# Calculated band gaps for crystals that contain tin

The table lists the band gaps of 10 crystals that contain tin, calculated with revPBE in SIESTA. Before these calculations, the crystal structures were relaxed with PBEsol. Mean atomic masses come from the chemical formulas, not from the calculations.

| crystal | structure | band gap (eV) | mean atomic mass (u) |
|---|---|---|---|
| CaTi2SnO6 | P4/mmm | 1.6 | 35.1 |
| Si7Sn | Pmm2 | 0.3 | 39.4 |
| SrTi2SnO6 | P4/mmm | 1.5 | 39.8 |
| BaTi2SnO6 | P4/mmm | 1.4 | 44.8 |
| Ti2SnPbO6 | P4/mmm | 1.2 | 51.8 |
| SnGeSiC | Pmm2 | 0.0 | 57.9 |
| GeSnPbC | P3m1 | 0.0 | 102.6 |
| LaZnSn | Ima2 | 0.0 | 107.7 |
| Rh2Sn | Pnma | 0.0 | 108.2 |
| Lu6ZnSnC2 | P4/mmm | 0.0 | 125.8 |

Broadly, a larger band gap goes with a lower mean atomic mass in this set. Despite a band gap of 1.4 eV, larger than the 0.3 eV of Si7Sn, BaTi2SnO6 has a mean atomic mass of 44.8 u, which is higher than the 39.4 u of Si7Sn.

Some of these crystals exist only on paper, and calculations like these cannot tell which ones can be made.